# Calculated distance to the site's neighbours and substitution energy of point defects in crystals that contain selenium

The entries of the following table give the distance to the site's neighbours and substitution energy of 13 point defects in crystals that contain selenium, as computed with MACE-MPA-0 in MACE.

```
crystal     crystal structure                                                                defect  mean distance to neighbours (Å)  substitution energy (eV)
ZrSeF2                 P4/mmm                                            Sb-doped, cell of 32 atoms                             2.26                     5.276
Ca4Te3Se                Pm-3m                                            Sb-doped, cell of 32 atoms                             3.18                     2.297
La4Se3S                 Pm-3m                                             I-doped, cell of 32 atoms                             3.28                     1.928
MgAlInSe4                 I-4                                            Si-doped, cell of 56 atoms                             2.32                     1.424
Zn2SeS                  P-4m2                                             P-doped, cell of 32 atoms                             2.31                     1.381
OsSe2                    Pa-3                                            Br-doped, cell of 24 atoms                             2.60                     0.948
GaSe                        –                                     Si-doped, sheet, cell of 36 atoms                             2.40                     0.838
ZnCu2GeSe4              I-42m                                            Sb-doped, cell of 32 atoms                             2.70                     0.819
Pb5Se4S                  R-3m                                            Ga-doped, cell of 30 atoms                             2.99                     0.700
MgSe2                    Pa-3                                             I-doped, cell of 24 atoms                             2.91                     0.549
MgZnSe2                  P3m1  Br-doped, −0.8% biaxial strain in the (0001) plane, cell of 36 atoms                             2.74                     0.083
Ti3SeS2                    Cm                                            Zr-doped, cell of 36 atoms                             2.60                    -0.060
ZnGa2Se4                  I-4     Al-doped, +3% biaxial strain in the (001) plane, cell of 35 atoms                             2.46                    -0.323
```

Neither a rising nor a falling tendency of the distance to the site's neighbours with the substitution energy can be made out in these data. Among all entries, the largest distance to the site's neighbours is found for I-doped La4Se3S and the smallest distance to the site's neighbours for Sb-doped ZrSeF2, with values of 3.28 Å and 2.26 Å respectively.

Here the defects carry no charge, and each energy refers to exchange of atoms with the pure elements.